# Calculated transverse speed of sound and Poisson's ratio of crystals of the Cu3Au type

We calculated the transverse speed of sound and Poisson's ratio of 12 crystals of the Cu3Au type with r2SCAN. The calculations used GPAW 26.7.0. The table gives the results.

```
crystal  transverse speed of sound (km/s)  Poisson's ratio
YAl3                                  4.3           0.1712
Mg3Sn                                 2.8           0.2499
YGa3                                  2.6           0.2558
LuGa3                                 2.3           0.2585
TiNi3                                 3.7           0.2827
YIn3                                  2.0           0.2975
ZrZn3                                 2.6           0.2998
TiZn3                                 2.6           0.3150
Pd3Ru                                 2.8           0.3194
CoPt3                                 2.3           0.3304
NaPb3                                 1.2           0.3486
YTl3                                  1.3           0.3521
```

Poisson's ratio and transverse speed of sound mostly run in opposite directions. A higher Poisson's ratio usually comes with a lower transverse speed of sound. An exception is Pd3Ru. Its Poisson's ratio of 0.3194 is higher than the 0.2585 of LuGa3. Its transverse speed of sound of 2.8 km/s is higher than the 2.3 km/s of LuGa3. In the series YAl3 4.3 km/s, YGa3 2.6 km/s, YIn3 2.0 km/s, YTl3 1.3 km/s, one element moves down its group. The transverse speed of sound falls at each step.